### Ionisation energy, minimum direct gap and electron affinity of films with (11-20) faces that contain germanium

For each of 8 films with (11-20) faces that contain germanium, the ionisation energy, minimum direct gap and electron affinity were calculated using PBE as implemented in VASP, and the results are collected in the following table. All calculations used structures that had been relaxed beforehand with PBEsol.

```
crystal	crystal structure	film	ionisation energy (eV)	minimum direct gap (eV)	electron affinity (eV)
GeSn2C(11-20)	R3m	7.8 Å	4.221	0.34	4.05
Si2GeC(11-20)	P3m1	6.9 Å	4.576	0.15	4.43
Si3GeSn2(11-20)	P3m1	8.3 Å, H-capped	4.612	1.22	3.39
GeSnTeSe(11-20)	R3m	4.2 Å	4.632	0.87	3.84
SiGeSn2(11-20)	R3m	6.4 Å, H-capped	4.644	1.41	3.47
Si3Ge2C(11-20)	P3m1	3.6 Å	4.880	0.72	4.35
Ge3Sn(11-20)	P3m1	6.2 Å, H-capped	4.951	1.94	3.17
SiGe(11-20)	P3m1	3.9 Å, H-capped	4.986	2.14	2.85
```

The values of minimum direct gap span the interval between 0.15 eV, for Si2GeC(11-20), and 2.14 eV, for SiGe(11-20). As a rule, though not in every case, the electron affinity is smaller for crystals whose minimum direct gap is larger. SiGeSn2(11-20) and Si3GeSn2(11-20) depart from this trend: SiGeSn2(11-20) has the larger minimum direct gap (1.41 eV against 1.22 eV), yet its electron affinity is larger (3.47 eV against 3.39 eV). A mean minimum direct gap of 0.40 eV is found for the 3 crystals that contain carbon, and a mean of 1.52 eV for all others.